**Crystals of space group I4_1/amd compared by band gap, mean nearest-neighbour distance and density**

The table lists band gap, mean nearest-neighbour distance and density for 7 crystals of space group I4_1/amd. All values were calculated with PBEsol in SIESTA 5.4.2.

```
crystal	band gap (eV)	mean nearest-neighbour distance (Å)	density (g/cm³)
HfSiO4	5.256	1.714	7.0
LiAlO2	5.784	1.908	3.5
Cu2PbO2	0.674	1.969	8.3
LiGaO2	3.071	1.980	5.1
NaScO2	3.470	2.113	3.7
LiInO2	1.858	2.188	5.7
Pb	0.000	3.210	10.9
```

Crystals with a larger band gap tend to have a lower density. Compare HfSiO4 with LiGaO2. The band gap is 5.256 eV for HfSiO4 and 3.071 eV for LiGaO2. The density is 7.0 g/cm³ and 5.1 g/cm³. So HfSiO4 has the larger band gap and yet the higher density. LiAlO2 has the largest band gap in the table, 5.784 eV. Pb has the smallest band gap, 0.000 eV.